For 12 crystals of two elements, the volume per atom and density were computed with PBE+SOC, using VASP 6.6.1. The results are given in the table. Keep in mind that the mean atomic mass is taken from the formula and is not an outcome of the calculations.

\begin{tabular}{lrrrr}
\hline
crystal & structure & volume per atom (Å³) & mean atomic mass (u) & density (g/cm³) \\
\hline
Al3Ni & Cu3Au type & 14.229 & 35 & 4.07 \\
AlCo & CsCl type & 11.594 & 43 & 6.15 \\
NbC & WC type & 11.622 & 52 & 7.50 \\
InN & wurtzite & 16.084 & 64 & 6.65 \\
ScRu & CsCl type & 16.602 & 73 & 7.30 \\
TiRu & CsCl type & 14.620 & 74 & 8.46 \\
NbRu & Cmmm & 16.099 & 97 & 10.00 \\
TiW3 & Ama2 & 16.194 & 150 & 15.37 \\
NbW2 & I4/mmm & 16.653 & 154 & 15.31 \\
W3Mo & Ama2 & 16.173 & 162 & 16.62 \\
TaW2 & I4/mmm & 16.622 & 183 & 18.27 \\
TaW3 & Ama2 & 16.734 & 183 & 18.17 \\
\hline
\end{tabular}

The volume per atom and the mean atomic mass tend to go together in this table: a larger volume per atom usually comes with a higher mean atomic mass. ScRu and NbRu go against this trend. ScRu has the larger volume per atom of the two (16.602 Å³ against 16.099 Å³), yet its mean atomic mass (73 u) is lower than that of NbRu (97 u). Of all the crystals listed, TaW3 has the largest volume per atom, at 16.734 Å³. The smallest value belongs to AlCo, at 11.594 Å³. With volumes per atom of 16.084 Å³ and 16.173 Å³, InN and W3Mo are hardly different in this respect. Their mean atomic masses, 64 u and 162 u, are clearly apart. Of the crystals in the table, 5 contain tungsten. Their mean volume per atom is 16.475 Å³, while the others average 14.407 Å³.